The table lists the effective hole mass, effective electron mass and Young's modulus of 16 crystals of four elements, which we calculate with PBE in the unnamed plane-wave code. We take the mean atomic mass directly from the formula, not from the calculations.

| crystal | structure | hole mass (mₑ) | electron mass (mₑ) | Young's modulus (GPa) | mean atomic mass (u) |
|---|---|---|---|---|---|
| Sb4Te4SeS | Pm | 0.18 | 0.16 | 21.54 | 110.85 |
| GaCuSeS | Cc | 0.21 | 0.07 | 83.33 | 61.08 |
| B4SbAs2P | Pmm2 | 0.26 | 0.30 | 271.01 | 43.23 |
| MgCd2Se2S | I-4m2 | 0.32 | 0.13 | 43.39 | 73.19 |
| Sr2YInTe5 | Cmc2_1 | 0.37 | 0.20 | 40.19 | 113.00 |
| ZnCd5SeS5 | P3m1 | 0.40 | 0.11 | 48.18 | 72.23 |
| CuAg3SO | R3m | 0.47 | 0.49 | 7.59 | 72.54 |
| NbAu3SeS3 | R3m | 0.50 | 0.23 | 47.10 | 107.37 |
| Sc4AlInN6 | C2 | 0.54 | 0.42 | 315.42 | 33.81 |
| ScGaInN3 | C2/c | 0.86 | 0.18 | 260.18 | 45.25 |
| Zn4SiGe3N8 | P1 | 1.17 | 0.21 | 199.07 | 38.72 |
| ScInGe2O7 | C2 | 1.53 | 0.37 | 132.70 | 37.91 |
| Lu2AlGaO6 | R3 | 2.53 | 0.38 | 195.88 | 54.26 |
| Sr4AlSbO8 | C2/m | 2.68 | 0.48 | 171.37 | 44.80 |
| MgAlInO4 | R3m | 2.71 | 0.30 | 173.70 | 32.87 |
| Ca2CrWO8 | I-4m2 | 7.31 | 2.27 | 72.02 | 37.00 |

Sorting by Young's modulus, we find that the mean atomic mass mostly falls as the Young's modulus rises. A case that does not fit is the comparison of ScGaInN3 (Young's modulus 260.18 GPa, mean atomic mass 45.25 u) with Ca2CrWO8 (Young's modulus 72.02 GPa, mean atomic mass 37.00 u), where the higher Young's modulus is accompanied by a higher mean atomic mass. Grouping the 3 crystals that contain nitrogen gives a mean Young's modulus of 258.22 GPa. Outside this group the mean is 100.62 GPa.